## Point defects in crystals that contain iridium, calculated defect formation energy, outward shift of the neighbours and maximum shift of a host atom

For 6 point defects in crystals that contain iridium, the table lists defect formation energy, outward shift of the neighbours and maximum shift of a host atom as calculated at the MACE-MPA-0 level in MACE.

\begin{tabular}{lrrrrr}
\hline
crystal & crystal structure & defect & defect formation energy (eV) & mean outward shift of neighbours (Å) & max. shift of a host atom (Å) \\
\hline
Rh3IrO8 & C2/m & O vacancy (site 3 of 3), cell of 23 atoms & 2.79 & 0.025 & 0.062 \\
NiPtIr2Si4 & Pm & Ir vacancy (site 2 of 2), cell of 31 atoms & 2.09 & -0.072 & 0.163 \\
PaIr3 & P4/mmm & Ir vacancy (site 1 of 2), +2.4\% biaxial strain in the (001) plane, cell of 31 atoms & 2.04 & -0.024 & 0.086 \\
Co3IrSi4 & R3 & Si vacancy (next to 5 Co, 2 Ir and 6 Si), cell of 31 atoms & 1.58 & -0.032 & 0.181 \\
Al2CuIr & Cmme & Cu vacancy, cell of 31 atoms & 0.91 & -0.038 & 0.068 \\
IrRu & P4/mmm & Ir-on-Ru antisite, cell of 32 atoms & -0.10 & 0.007 & 0.008 \\
\hline
\end{tabular}

Where the outward shift of the neighbours is larger, the maximum shift of a host atom tends to be smaller. The tendency does not hold for the O vacancy in Rh3IrO8 and the Ir-on-Ru antisite in IrRu. Although the O vacancy in Rh3IrO8 has the larger outward shift of the neighbours, 0.025 Å compared with 0.007 Å, its maximum shift of a host atom of 0.062 Å is larger than the 0.008 Å of the Ir-on-Ru antisite in IrRu. The O vacancy in Rh3IrO8 has the largest outward shift of the neighbours in the table, at 0.025 Å, and the Ir vacancy in NiPtIr2Si4 the smallest, at −0.072 Å.